## Table of minimum direct gap and formation energy for a set of crystals that contain indium

This report covers 8 crystals that contain indium. Their minimum direct gap and formation energy were obtained from LDA calculations carried out in SIESTA and are given in the following table. The mean atomic mass is given by the composition and is therefore independent of the calculations reported here.

```
crystal     structure  minimum direct gap (eV)  mean atomic mass (u)  formation energy (eV/atom)
Sr2VInO6        Fm-3m                     1.80                 43.70                      -2.881
AlInS3           R-3c                     1.17                 47.60                      -0.912
AlIn2N3         P-3m1                     1.42                 49.77                      -0.611
In2SeS           C2/m                     0.58                 85.17                      -0.592
YIn5N6          P-3m1                     0.60                 62.25                      -0.551
Al3Ga2InP6         Pm                     1.42                 43.42                      -0.460
AlIn2Sb2P       I-4m2                     0.28                 88.52                      -0.128
InAlSb2        Pmc2_1                     0.57                 96.33                      -0.117
```

A higher mean atomic mass is, for the most part, accompanied by a smaller minimum direct gap. One departure from the trend concerns Sr2VInO6 and Al3Ga2InP6. With a mean atomic mass of 43.70 u, Sr2VInO6 lies above Al3Ga2InP6 at 43.42 u, but its minimum direct gap, 1.80 eV, is larger than that of Al3Ga2InP6, 1.42 eV.